Calculations were carried out with CP2K 2026.2 at the PBEsol level for 7 crystals of space group Cmmm. The density of states near the Fermi level, net spin moment per atom and degree of spin polarisation near the Fermi level obtained are listed below. Structural relaxation had been performed with PBE before the calculations reported here. Unlike the other quantities, the mean atomic mass follows from the composition alone and was not obtained from the calculations.

\begin{tabular}{lrrrr}
\hline
crystal & DOS within 0.2 eV of the Fermi level (states/eV per atom) & net moment per atom (μB) & degree of spin polarisation (\%) & mean atomic mass (u) \\
\hline
TiVO4 & 0.476 & 0.167 & 100 & 27.13 \\
TaVO4 & 0.518 & 0.333 & 96 & 49.31 \\
NbVO4 & 0.560 & 0.314 & 84 & 34.64 \\
TiTaO4 & 0.509 & 0.124 & 59 & 48.80 \\
Fe5Ni3 & 0.776 & 1.925 & 56 & 56.91 \\
Fe5Pt3 & 0.891 & 1.929 & 55 & 108.06 \\
Fe5Co3 & 0.593 & 2.311 & 44 & 57.00 \\
\hline
\end{tabular}

Crystals with a higher mean atomic mass tend to have a larger net spin moment per atom as well. Not every pair fits. For TiTaO4 the mean atomic mass is 48.80 u and the net spin moment per atom is 0.124 μB. For TiVO4 they are 27.13 u and 0.167 μB. The net spin moment per atom of TiTaO4 is smaller, although its mean atomic mass is higher. Of all entries, Fe5Co3 has the largest net spin moment per atom and TiTaO4 the smallest, with 2.311 μB and 0.124 μB respectively.